# Band gap and formation energy of crystals of space group I-42m that contain tin

The table below holds the band gap and formation energy for 10 crystals of space group I-42m that contain tin. All values are computed with PBE in Quantum ESPRESSO 7.5.

<table>
<tr><th>crystal</th><th>band gap (eV)</th><th>formation energy (eV/atom)</th></tr>
<tr><td>SiSn7</td><td>0.000</td><td>0.12</td></tr>
<tr><td>Cu2ZnSnS4</td><td>0.000</td><td>-0.46</td></tr>
<tr><td>Li2Cu2SnS4</td><td>0.356</td><td>-0.50</td></tr>
<tr><td>Tl2CdSnTe4</td><td>0.396</td><td>-0.31</td></tr>
<tr><td>BaSn2PbO6</td><td>1.182</td><td>-1.72</td></tr>
<tr><td>NaLaSn2O6</td><td>1.711</td><td>-2.06</td></tr>
<tr><td>Li2ZnSnS4</td><td>1.715</td><td>-0.90</td></tr>
<tr><td>SrCaSn2O6</td><td>1.797</td><td>-2.17</td></tr>
<tr><td>BaZr2SnO6</td><td>2.736</td><td>-2.82</td></tr>
<tr><td>Hf3SnO8</td><td>3.618</td><td>-2.98</td></tr>
</table>

The formation energy and the band gap tend to run against each other: where the formation energy is higher, the band gap is mostly smaller. Tl2CdSnTe4 has a higher formation energy than Cu2ZnSnS4 (-0.31 eV/atom against -0.46 eV/atom), yet its band gap is larger (0.396 eV against 0.000 eV). I find the highest formation energy for SiSn7 (0.12 eV/atom) and the lowest formation energy for Hf3SnO8 (-2.98 eV/atom). Not every crystal here is known to be makeable. The calculations do not settle this, and some of the structures exist only on paper.